### Results for crystals that contain tin: Poisson's ratio, formation energy and volume per atom

This page gives calculated Poisson's ratio, formation energy and volume per atom for 15 crystals that contain tin. The calculations were done in SevenNet at the SevenNet-0 level.

```json
[
  {"crystal": "Na8GeSnO6", "structure": "P1", "Poisson's ratio": 0.270, "formation energy (eV/atom)": -1.4497, "volume per atom (Å³)": 16.5},
  {"crystal": "SrHf2SnO6", "structure": "P4/mmm", "Poisson's ratio": 0.290, "formation energy (eV/atom)": -2.9337, "volume per atom (Å³)": 14.2},
  {"crystal": "ZrSn3TeS7", "structure": "R3m", "Poisson's ratio": 0.296, "formation energy (eV/atom)": -0.6304, "volume per atom (Å³)": 25.2},
  {"crystal": "Zn2SiSnO6", "structure": "R3", "Poisson's ratio": 0.301, "formation energy (eV/atom)": -1.7849, "volume per atom (Å³)": 10.2},
  {"crystal": "Si2GeSn3Se12", "structure": "P1", "Poisson's ratio": 0.305, "formation energy (eV/atom)": -0.3029, "volume per atom (Å³)": 30.1},
  {"crystal": "SnPb6Se7", "structure": "R-3", "Poisson's ratio": 0.309, "formation energy (eV/atom)": -0.5532, "volume per atom (Å³)": 29.8},
  {"crystal": "Si7Ge3Sn2", "structure": "P3m1", "Poisson's ratio": 0.317, "formation energy (eV/atom)": 0.0708, "volume per atom (Å³)": 23.3},
  {"crystal": "SnO2", "structure": "P3_221", "Poisson's ratio": 0.320, "formation energy (eV/atom)": -1.3679, "volume per atom (Å³)": 17.7},
  {"crystal": "NaLaSn2O6", "structure": "Imm2", "Poisson's ratio": 0.324, "formation energy (eV/atom)": -2.1383, "volume per atom (Å³)": 13.3},
  {"crystal": "Sc2SnPbO6", "structure": "R3", "Poisson's ratio": 0.327, "formation energy (eV/atom)": -2.4604, "volume per atom (Å³)": 13.5},
  {"crystal": "Mg2Zn2SiSnO8", "structure": "C2/m", "Poisson's ratio": 0.334, "formation energy (eV/atom)": -2.0699, "volume per atom (Å³)": 11.2},
  {"crystal": "Li2SnTe3", "structure": "Cc", "Poisson's ratio": 0.337, "formation energy (eV/atom)": -0.5933, "volume per atom (Å³)": 32.7},
  {"crystal": "SnCO4", "structure": "P2", "Poisson's ratio": 0.337, "formation energy (eV/atom)": -1.1849, "volume per atom (Å³)": 11.3},
  {"crystal": "CoAuSn8", "structure": "C222", "Poisson's ratio": 0.414, "formation energy (eV/atom)": -0.1119, "volume per atom (Å³)": 24.6},
  {"crystal": "ZnHgSn2O6", "structure": "R3", "Poisson's ratio": 0.430, "formation energy (eV/atom)": -1.3078, "volume per atom (Å³)": 12.9}
]
```

We see no clear connection between the Poisson's ratio and the formation energy here. The Poisson's ratio hardly differs between Mg2Zn2SiSnO8 (0.334) and Li2SnTe3 (0.337). The formation energy does, though: -2.0699 eV/atom for Mg2Zn2SiSnO8, -0.5933 eV/atom for Li2SnTe3. ZnHgSn2O6 comes out with the highest Poisson's ratio, at 0.430, while Na8GeSnO6 has the lowest Poisson's ratio, at 0.270.